The table below lists the Young's modulus, elastic constant C11 and formation energy of 9 crystals of space group R3m, calculated with PBEsol in the unnamed plane-wave code.

\begin{tabular}{lrrr}
\hline
crystal & Young's modulus (GPa) & C11 (GPa) & formation energy (eV/atom) \\
\hline
Al3GaCd4As4S4 & 74.58 & 108.64 & -0.5520 \\
Al2BiP & 74.79 & 99.75 & -0.1124 \\
Al7Sb3As4 & 85.92 & 112.66 & -0.2647 \\
Si3Ge2Sn3 & 92.53 & 113.57 & 0.1192 \\
BaNiIr2 & 111.83 & 310.77 & -0.0833 \\
ZrTiSnPbO6 & 113.72 & 232.48 & -2.4331 \\
TaMoC2 & 138.47 & 314.16 & 0.2150 \\
InBAsN & 167.41 & 225.25 & -0.1144 \\
HfVWC2 & 387.18 & 465.33 & -0.4752 \\
\hline
\end{tabular}

The data suggest a general tendency: where the elastic constant C11 is higher, the Young's modulus is usually higher too. An exception is BaNiIr2. Its elastic constant C11 (310.77 GPa) is higher than that of InBAsN (225.25 GPa), yet its Young's modulus, 111.83 GPa, is lower than the 167.41 GPa of InBAsN. Of the crystals in the table, 3 contain aluminium. Their elastic constant C11 averages 107.02 GPa, against 276.93 GPa for the others. HfVWC2 shows the highest elastic constant C11 in the set, 465.33 GPa, while the lowest elastic constant C11, 99.75 GPa, is found for Al2BiP.

Calculations of this kind do not establish whether all of these crystals can be made, and some of them exist only on paper.